The table lists minimum optical phonon frequency and lattice parameter a for 16 crystals of space group P3m1 that contain selenium, calculated with Stillinger-Weber in LAMMPS 22 Jul 2025.

```
crystal       min. optical phonon at Γ (cm⁻¹)   a (Å)
Cd3HgSe2S2                               46.4  4.2069
Zn2Cd2TeSe2S                             48.1  4.1641
Hg8SeS7                                  19.7  4.1601
Cd4SeS3                                  58.5  4.1624
Cd4Te3Se                                 37.8  4.5005
Zn4SeS3                                  59.3  3.8794
Hg4SeS3                                  35.1  4.1783
Zn2CdTeSe2                               53.4  4.1946
Zn4TeSe3                                 48.7  4.0996
Zn5HgTe5Se                               26.4  4.2825
Zn4Hg2SeS5                               31.7  3.9597
Zn2CdHg3Se6                              22.9  4.1908
Zn3Hg3Se5S                               26.7  4.1053
Zn6Cd2SeS7                               31.4  3.9476
ZnCd5Se4S2                               35.7  4.1822
Cd4Hg2TeSe5                              27.2  4.3185
```

Here minimum optical phonon frequency says little about lattice parameter a. Averaged over the 8 crystals that contain mercury, the minimum optical phonon frequency is 29.5 cm⁻¹. Over the remaining crystals it is 46.6 cm⁻¹.